Results on effective electron mass, density and lattice parameter a for crystals of space group R3 that contain oxygen

So far, 11 crystals of space group R3 that contain oxygen have been calculated with r2SCAN+D3(BJ)-ATM in the unnamed code, and their effective electron mass, density and lattice parameter a are listed in the table.

```
crystal    electron mass (mₑ)  density (g/cm³)   a (Å)
LaSc2BiO6                0.67             6.61  5.7346
LaLuSc2O6                1.78             6.41  5.6126
KLiNb2O6                 1.16             4.40  5.5362
Y3AlO6                   0.63             5.17  5.5321
LiTa2AgO6                1.04             8.31  5.3560
HfZn2SnO6                0.32             7.63  5.3033
YAlGaInO6                0.36             6.22  5.2656
YGa3O6                   0.31             6.19  5.1780
Zn2SiSnO6                0.28             6.37  5.0524
HfZn2SiO6                0.38             7.27  5.0476
YAl3O6                   0.47             4.63  5.0120
```

Crystals with a larger lattice parameter a mostly have a larger effective electron mass as well, though not in every case. For HfZn2SnO6 and YAl3O6, things go the other way: HfZn2SnO6 leads in lattice parameter a with 5.3033 Å against 5.0120 Å, but its effective electron mass is smaller, at 0.32 mₑ compared with 0.47 mₑ. These calculations leave open whether all the crystals can be made, and some are known only on paper.